Here we collect 12 crystals that contain zirconium. For each, the minimum direct gap and effective electron mass were calculated with vdW-DF-C09, using SIESTA 5.4.2. The crystal structures were not relaxed with the same method. That step had already been done with PBEsol.

| crystal | structure | minimum direct gap (eV) | electron mass (mₑ) |
|---|---|---|---|
| SrZrSnPbO6 | I-4 | 3.31 | 0.4 |
| SrCaZr2O6 | I-42m | 3.73 | 0.9 |
| Sr2ZrHfO6 | I4/m | 3.89 | 0.7 |
| ZrHfO4 | P-4m2 | 4.33 | 0.8 |
| ZrTiPb2O6 | Amm2 | 2.20 | 0.3 |
| BaNaZrBiO6 | F-43m | 1.27 | 0.3 |
| ZrSnPb2O6 | Fm-3m | 2.47 | 0.3 |
| ZrSi5N8 | Pm | 2.68 | 1.2 |
| Sr2ZrPbO6 | P4/m | 1.54 | 0.3 |
| Sr2ZrSnO6 | P4/m | 3.69 | 0.4 |
| ZrTi3O8 | Cm | 2.63 | 0.6 |
| Sr2ZrHfO6 | P4mm | 3.70 | 0.6 |

Among these crystals, ZrHfO4 has the largest minimum direct gap, at 4.33 eV, and BaNaZrBiO6 the smallest minimum direct gap, at 1.27 eV. Crystals with a larger effective electron mass mostly have a larger minimum direct gap as well, although this is a tendency rather than a strict rule.

Not every pair follows this. Although ZrSi5N8 has a larger effective electron mass than Sr2ZrHfO6 (I4/m) (1.2 mₑ against 0.7 mₑ), its minimum direct gap is smaller (2.68 eV against 3.89 eV). Averaged over the 3 crystals that contain hafnium, the minimum direct gap is 3.97 eV, compared with 2.61 eV for the remaining crystals.